PBE calculations in VASP gave the elastic constant C11, maximum zone-centre phonon frequency without LO shift and Debye temperature listed here for 8 crystals of space group Pm-3m.

| crystal | C11 (GPa) | max. phonon at Γ, no LO shift (cm⁻¹) | elastic Debye temperature (K) |
|---|---|---|---|
| Ba3CaCl8 | 57.88 | 196 | 183.07 |
| Sn4Se3S | 124.40 | 90 | 247.54 |
| MgZn3Se4 | 111.53 | 225 | 301.71 |
| Ca3PF3 | 107.58 | 390 | 451.79 |
| Ti3AuC | 362.70 | 678 | 502.70 |
| AlNi3C | 369.65 | 633 | 512.64 |
| TiGa3N4 | 311.01 | 532 | 617.78 |
| Ti3TaC4 | 550.52 | 633 | 769.46 |

A higher Debye temperature tends to go with a higher maximum zone-centre phonon frequency without LO shift. Compare TiGa3N4 and Ti3AuC: the Debye temperature of TiGa3N4 is higher (617.78 K against 502.70 K), but its maximum zone-centre phonon frequency without LO shift is lower (532 cm⁻¹ against 678 cm⁻¹). Crystals that contain carbon (3 in the table) average 648 cm⁻¹ in maximum zone-centre phonon frequency without LO shift, the rest 287 cm⁻¹. At 678 cm⁻¹, the maximum zone-centre phonon frequency without LO shift of Ti3AuC is the highest in the table. At 90 cm⁻¹, that of Sn4Se3S is the lowest.